I ran PET-OMat-S calculations in UPET for 7 films that contain sulfur, and the table below gives the mean nearest-neighbour distance and surface energy that came out of them.

| crystal | crystal structure | film | mean nearest-neighbour distance (Å) | surface energy (J/m²) |
|---|---|---|---|---|
| Cd2SeS(11-20) | P3m1 | 6.4 Å | 2.55 | 0.283 |
| LiGaS2(010) | Pna2_1 | 7.9 Å | 2.27 | 0.425 |
| KScTeS(11-20) | R3m | 6.1 Å | 2.73 | 0.416 |
| Al2S3(10-10) | R-3c | 3.5 Å | 2.29 | 0.089 |
| Bi2SO2(100) | Pnnm | 5.7 Å | 2.32 | 0.441 |
| Zn6TeSe3S2(100) | C2 | 11.9 Å | 2.39 | 0.352 |
| AgGaS2(110) | I-42d | 10.2 Å | 2.33 | 0.331 |

No crystal in the table has a mean nearest-neighbour distance above that of KScTeS(11-20), which is 2.73 Å, or below that of LiGaS2(010), which is 2.27 Å. In this set of crystals, knowing the surface energy tells you little about the mean nearest-neighbour distance.